The volume per atom and density of 7 crystals with the cubic perovskite structure that contain hydrogen were calculated with r2SCAN in GPAW and are gathered in the table that follows. The mean atomic mass needs no calculation of this kind, since it is fixed by the formula of each crystal.

| crystal | mean atomic mass (u) | volume per atom (Å³) | density (g/cm³) |
|---|---|---|---|
| KNbH3 | 27.0 | 12.378 | 3.6 |
| CsCaH3 | 35.2 | 19.539 | 3.0 |
| ZnInH3 | 36.6 | 11.246 | 5.4 |
| CsZnH3 | 40.3 | 13.692 | 4.9 |
| CsSrH3 | 44.7 | 23.002 | 3.2 |
| NaHgH3 | 45.3 | 12.439 | 6.1 |
| CsBaH3 | 54.7 | 28.112 | 3.2 |

Of the crystals in the table, CsBaH3 has the largest volume per atom, at 28.112 Å³, and ZnInH3 has the smallest, at 11.246 Å³. The density and the volume per atom largely move against each other, and a smaller volume per atom is found mostly among the crystals whose density is higher.

Among the crystals that break the pattern are CsBaH3 and CsCaH3, where a higher density for CsBaH3 (3.2 g/cm³ against 3.0 g/cm³) goes with a larger volume per atom (28.112 Å³ against 19.539 Å³). Each atom of CsBaH3 takes up more room than in CsCaH3, yet CsBaH3 is denser. The explanation is the mean atomic mass, which is 54.7 u for CsBaH3 and only 35.2 u for CsCaH3. Averaged over the 4 crystals that contain caesium, the volume per atom is 21.086 Å³, against 12.021 Å³ for the rest.